Listed below are 13 films that contain aluminium with their surface energy and mean nearest-neighbour distance, as obtained from SevenNet-0 calculations in SevenNet 0.13.0.

| crystal | crystal structure | film | surface energy (J/m²) | mean nearest-neighbour distance (Å) |
|---|---|---|---|---|
| AlInO3(10-10) | P6_3/mmc | 5.6 Å | 0.723 | 1.91 |
| AlB2(11-20) | P6/mmm | 10.5 Å | 1.431 | 1.92 |
| Al2Ga2AsN3(010) | Cm | 6.8 Å | 0.369 | 1.94 |
| AlP(11-20) | NiAs type | 5.4 Å | 0.734 | 2.42 |
| AlAs(110) | zinc blende | 10.1 Å | 0.593 | 2.45 |
| AlGa2SbAs2(100) | Imm2 | 8.3 Å | 0.478 | 2.49 |
| Al4Sb3As(010) | Cm | 6.4 Å | 0.440 | 2.55 |
| GaAlSb2(11-20) | R3m | 8.7 Å | 0.402 | 2.66 |
| AlSb(110) | zinc blende | 13.1 Å | 0.455 | 2.67 |
| Al3Cu(111) | Cu3Au type | 9.0 Å | 0.459 | 2.67 |
| Li5Al4(10-10) | P-3m1 | 7.7 Å | 0.790 | 2.70 |
| Al12Mo(001) | Im-3 | 11.3 Å | 0.758 | 2.71 |
| TiAl2(001) | Cmcm | 7.5 Å | 1.441 | 2.71 |

A relation between mean nearest-neighbour distance and surface energy cannot be made out from these values. Li5Al4(10-10) and TiAl2(001) have nearly the same mean nearest-neighbour distance (2.70 Å and 2.71 Å), but their surface energy differs clearly: 0.790 J/m² and 1.441 J/m².